The table lists minimum direct gap, density and volume per atom for 9 crystals that contain tungsten, calculated with vdW-DF in SIESTA.

| crystal | structure | minimum direct gap (eV) | density (g/cm³) | volume per atom (Å³) |
|---|---|---|---|---|
| ZnWO4 | P2/c | 2.799 | 7.32 | 11.835 |
| Ba2CaWO6 | I4/m | 2.795 | 6.28 | 15.725 |
| Ba3WO6 | Fm-3m | 2.627 | 6.24 | 18.422 |
| HfWO5 | Cc | 2.328 | 8.08 | 12.992 |
| TiWO5 | Cc | 2.276 | 6.17 | 11.992 |
| HfWO5 | I4mm | 1.519 | 5.28 | 19.890 |
| TiWO5 | I4mm | 0.741 | 4.11 | 17.988 |
| W3MoO12 | Pmmm | 0.294 | 6.12 | 14.237 |
| Ba3WS6 | Fm-3m | 0.234 | 4.27 | 30.621 |

- Where the minimum direct gap is larger, the density is mostly higher as well.
- Compared with HfWO5 (Cc), Ba2CaWO6 has the larger minimum direct gap (2.795 eV against 2.328 eV), yet its density of 6.28 g/cm³ is lower than the 8.08 g/cm³ of HfWO5 (Cc).
- Of all entries, ZnWO4 has the largest minimum direct gap and Ba3WS6 the smallest minimum direct gap, at 2.799 eV and 0.234 eV.